# Table of maximum gap near the Fermi level and defect formation energy for point defects in crystals that contain aluminium

Below are the calculated maximum gap near the Fermi level and defect formation energy of 8 point defects in crystals that contain aluminium. All values come from PBEsol calculations in Quantum ESPRESSO 7.5.

| crystal | crystal structure | defect | max. gap near the Fermi level (eV) | defect formation energy (eV) |
|---|---|---|---|---|
| GaAlSb2 | Pm | Al vacancy (site 1 of 3), cell of 23 atoms | 0.26 | 2.120 |
| Sc3AlN4 | C2/m | Sc vacancy (site 1 of 2), cell of 31 atoms | 0.77 | 9.208 |
| AlGaIn2N4 | I-4 | Ga-on-In antisite (site 1 of 2), cell of 32 atoms | 0.99 | −0.829 |
| Al8SbAs7 | Pm | H interstitial, cell of 33 atoms | 1.10 | 1.603 |
| Sc2AlGaS6 | R3 | Ga-on-Sc antisite (site 1 of 2), cell of 30 atoms | 1.26 | 3.418 |
| Zn2AlGa3O8 | R-3m | O vacancy (next to 3 Ga and 1 Zn), cell of 27 atoms | 1.46 | 4.907 |
| Al2GaInO6 | R3 | Ga-on-In antisite, cell of 40 atoms | 3.14 | −0.739 |
| BaAlBO3F2 | P-62c | Ba vacancy, cell of 47 atoms | 6.31 | 11.662 |

In this table, the defect formation energy and the maximum gap near the Fermi level show no clear relation. Among these crystals, the maximum gap near the Fermi level is largest for the Ba vacancy in BaAlBO3F2, at 6.31 eV, and smallest for the Al vacancy in GaAlSb2, at 0.26 eV. Energies of the neutral defects are referenced to the pure elements, with which atoms are exchanged.